Values of effective hole mass, band gap and formation energy calculated for crystals that contain titanium

Calculations with PBE, carried out in VASP 6.6.1, provided the effective hole mass, band gap and formation energy of the 8 crystals that contain titanium given in the table. The mean atomic mass depends only on the chemical formula and is therefore not a result of the calculations.

```
crystal     structure  mean atomic mass (u)  hole mass (mₑ)  band gap (eV)  formation energy (eV/atom)
Ce3TiO8        P4/mmm                  49.7             1.1           1.29                      -3.192
HfTiO4           Pmmm                  48.4             2.3           1.84                      -3.248
RbTiCuN2        P-4m2                  45.0             1.5           0.75                      -0.535
KTi2BiO6         C2/m                  44.0             0.7           2.56                      -2.434
ZrTiSiSnO8        P-1                  34.5             1.9           1.64                      -2.566
SrCaTiO4         I4mm                  34.2             1.5           1.92                      -3.062
Ti3SnO8           R-3                  32.5             0.8           1.60                      -2.500
Zr2TiSiO8        C2/m                  32.2             2.1           1.47                      -3.006
```

With 2.56 eV, KTi2BiO6 has the largest band gap of all crystals in the table, whereas the band gap of RbTiCuN2 is smallest, at 0.75 eV. When the crystals are compared by band gap, no consistent trend in the mean atomic mass is observed.